What follows is a table of 11 films that contain oxygen together with their band gap and ionisation energy. The values are not measured but calculated, using WC as implemented in Quantum ESPRESSO 7.5. It should be said that the structures were not relaxed in these calculations but had been relaxed beforehand with PBEsol.

| crystal | crystal structure | film | band gap (eV) | ionisation energy (eV) |
|---|---|---|---|---|
| Sc2TiSiO7(010) | Cm | 13.0 Å | 3.8 | 6.3 |
| SiO2(0001) | P3_221 | 5.5 Å | 3.4 | 8.3 |
| HfO2(001) | rutile | 8.0 Å | 3.2 | 5.2 |
| La2Si3N4O3(100) | P-42_1m | 3.9 Å | 2.7 | 4.5 |
| Pb3C3S2O7(010) | – | 8 Å, S at the surface | 2.2 | 5.6 |
| MgZnO2(11-20) | P3m1 | 9.8 Å | 2.1 | 5.8 |
| TiO2(010) | P2_1/c | 9.7 Å | 2.0 | 4.1 |
| SiGeN2O(010) | Cm | 8.9 Å | 2.0 | 6.6 |
| SnSiO4(010) | Cmmm | 12.9 Å | 1.5 | 7.3 |
| YCuSO(11-20) | R3m | 5.7 Å | 1.5 | 3.9 |
| In2O3(0001) | R-3c | 9.7 Å | 1.4 | 6.6 |

The largest band gap in the table belongs to Sc2TiSiO7(010) and the smallest to In2O3(0001), the two values being 3.8 eV and 1.4 eV. In this table the ionisation energy does not follow the band gap in any evident manner.